Listed here are 12 crystals of space group Immm that contain copper together with their bulk modulus, mean nearest-neighbour distance and shear modulus, each obtained from a PET-OMat-S calculation in UPET 0.3.1.

| crystal | bulk modulus (GPa) | mean nearest-neighbour distance (Å) | shear modulus (GPa) |
|---|---|---|---|
| CuAg3Sn2 | 71.18 | 2.826 | 22 |
| InCuAu2Sn2 | 74.39 | 2.821 | 11 |
| CuAgAu2Sn2 | 82.59 | 2.761 | 23 |
| NiCuAu2Sn2 | 95.59 | 2.697 | 27 |
| NiCuAg2Sn2 | 81.05 | 2.692 | 15 |
| In6Ni4CuAu | 94.76 | 2.636 | 37 |
| Zn2Cu3 | 117.63 | 2.585 | 38 |
| Cu3BrCl2 | 59.22 | 2.530 | 10 |
| Ni2Cu3 | 167.28 | 2.479 | 69 |
| VCu2 | 160.46 | 2.477 | 56 |
| AlCoCu2 | 149.62 | 2.456 | 38 |
| Co2Cu3 | 160.84 | 2.436 | 61 |

The mean nearest-neighbour distance ranges from 2.436 Å for Co2Cu3 to 2.826 Å for CuAg3Sn2. As a rule, though with exceptions, a crystal whose mean nearest-neighbour distance is larger has a lower bulk modulus. Among the crystals that break the pattern are CuAgAu2Sn2 and Cu3BrCl2, where a larger mean nearest-neighbour distance for CuAgAu2Sn2 (2.761 Å against 2.530 Å) goes with a higher bulk modulus (82.59 GPa against 59.22 GPa).